### Computed change in volume per atom and maximum atomic spin moment across point defects in crystals that contain oxygen

Using the unnamed code with PBEsol, we calculated the change in volume per atom and maximum atomic spin moment of 17 point defects in crystals that contain oxygen. The results are tabulated here.

```
crystal    crystal structure                                                            defect  change in volume (%)  max. spin moment of an atom (μB)
Ti2O               CdI2 type                                        Mn-doped, cell of 27 atoms                -0.611                              2.89
NbVO4                 I4_1md                                                             25% W                -0.384                              1.35
FeCO3                   R-3c                                                           4.17% N                -0.178                              3.42
BaZrO3              P6_3/mmc                                         N-doped, cell of 30 atoms                -0.076                              0.60
NbSbO4                Pna2_1                                                          12.5% Sn                 0.022                              0.11
Li2CrO4                 Cmcm                                                           12.5% V                 0.428                              0.18
BaNiO3                P6_3mc                                        Cu-doped, cell of 30 atoms                 0.433                              0.40
ThO2                  I4/mmm  F-doped, −2% biaxial strain in the (001) plane, cell of 24 atoms                 0.464                              0.04
MgAl2O4                 Cmcm                                        Co-doped, cell of 70 atoms                 0.478                              2.82
Ta2NiO6             P4_2/mnm                                        Fe-doped, cell of 36 atoms                 0.529                              3.61
Sr2AlMoO6              Fm-3m                                        Ta-doped, cell of 40 atoms                 0.690                              0.53
SrNiO2                  Cmcm                                                            25% Fe                 0.854                              2.35
GeO2                P4_2/mnm                                         N-doped, cell of 24 atoms                 0.911                              0.59
HfW2O8                 P-3m1                                        Ta-doped, cell of 33 atoms                 0.972                              0.48
TiV3O8                  P2/m                                                          8.33% Sc                 1.335                              0.85
SnO2                I4_1/amd                                         P-doped, cell of 30 atoms                 3.891                              0.44
Si2N2O                Cmc2_1                                                            25% Sb                 5.186                              0.31
```

Among all entries, Fe-doped Ta2NiO6 has the largest maximum atomic spin moment at 3.61 μB, while F-doped ThO2 has the smallest at 0.04 μB. Within this table, change in volume per atom gives little indication of maximum atomic spin moment.